**Calculated mean nearest-neighbour distance and density of crystals of space group I-4m2 that contain tellurium**

The following table gives the mean nearest-neighbour distance and density of 12 crystals of space group I-4m2 that contain tellurium, as calculated with MACE-MPA-0 in MACE. The mean atomic mass given in the table was not a result of the calculations but followed directly from the chemical formula.

| crystal | mean nearest-neighbour distance (Å) | mean atomic mass (u) | density (g/cm³) |
|---|---|---|---|
| GeBi2Te4 | 3.05 | 143.00 | 7.006 |
| ZnCdTeSe | 2.63 | 96.09 | 5.332 |
| Sc2GeTe2S2 | 2.71 | 68.84 | 4.550 |
| SnBi2Te4 | 3.13 | 149.58 | 6.958 |
| InPbBiTe4 | 3.03 | 148.77 | 6.824 |
| SnBi2Te2S2 | 2.93 | 122.28 | 6.646 |
| Cd3TeS2 | 2.64 | 88.16 | 4.976 |
| Cd4TeSeS2 | 2.74 | 90.04 | 6.345 |
| In2GeTe2S2 | 2.68 | 88.80 | 5.543 |
| Cd2HgTe2Se | 2.80 | 126.60 | 6.082 |
| GeSb2Te4 | 3.00 | 118.08 | 6.111 |
| PbBi2Te4 | 3.13 | 162.22 | 7.334 |

The highest density in the table was found for PbBi2Te4 (7.334 g/cm³), the lowest for Sc2GeTe2S2 (4.550 g/cm³). A tendency was apparent for the mean nearest-neighbour distance to be larger in crystals whose density was higher. A comparison of ZnCdTeSe and Sc2GeTe2S2 gave a contrary result: ZnCdTeSe had a higher density (5.332 g/cm³, against 4.550 g/cm³ for Sc2GeTe2S2), but its mean nearest-neighbour distance was smaller (2.63 Å, against 2.71 Å). Among the crystals in the table, 5 contain bismuth. Their mean density was 6.954 g/cm³, while that of the others was 5.563 g/cm³. In the series GeBi2Te4 7.006 g/cm³, SnBi2Te4 6.958 g/cm³, PbBi2Te4 7.334 g/cm³, where a single element was replaced by the next one down its group, the density did not change in one direction throughout.